# Results for films with (100) faces, band gap, electron affinity and ionisation energy

The table lists band gap, electron affinity and ionisation energy for 15 films with (100) faces, all calculated with WC in GPAW. Structures were relaxed beforehand with r2SCAN.

```
crystal         crystal structure    film  band gap (eV)  electron affinity (eV)  ionisation energy (eV)
TiO2(100)                  rutile   4.6 Å           3.23                    4.72                     8.0
SiGeO4(100)                  Cmmm  15.2 Å           2.66                    5.27                     7.9
TiWO5(100)                 Pmn2_1   3.8 Å           2.56                    4.30                     6.9
GaTlSe2(100)               I4/mcm   8.0 Å           0.80                    4.87                     5.7
Cd3TeSeS(100)                Imm2   8.7 Å           1.14                    4.30                     5.4
AlInAsP(100)               Pmn2_1   6.1 Å           0.71                    4.72                     5.4
MgHg2Te3(100)               I-4m2   9.2 Å           1.02                    4.16                     5.2
Al4InSb4P(100)                I-4   9.6 Å           0.52                    4.26                     4.8
PbSbS2Br(100)                C2/m  20.5 Å           0.63                    4.12                     4.8
Al2InSb3(100)               I-4m2  11.1 Å           0.53                    4.20                     4.7
BaH2(100)                    Pnma  13.3 Å           2.64                    2.09                     4.7
Zn4TeSe2S(100)              I-42m  11.4 Å           0.73                    3.95                     4.7
CdPb2S3(100)                 Immm   8.0 Å           1.30                    3.36                     4.7
Ga5Sb3As2(100)               Imm2   8.4 Å           0.82                    3.80                     4.6
Ga3In2Sb5(100)               Imm2   8.9 Å           0.69                    3.80                     4.5
```

Set side by side, ionisation energy and electron affinity mostly move in the same direction, a higher ionisation energy going with a larger electron affinity. Compared with Ga5Sb3As2(100), BaH2(100) has a higher ionisation energy, 4.7 eV against 4.6 eV, and nevertheless a smaller electron affinity, 2.09 eV against 3.80 eV. Those that contain oxygen, 3 in number, average an ionisation energy of 7.6 eV. For the other crystals the mean is 4.9 eV. Range of ionisation energy: from 4.5 eV for Ga3In2Sb5(100) up to 8.0 eV for TiO2(100).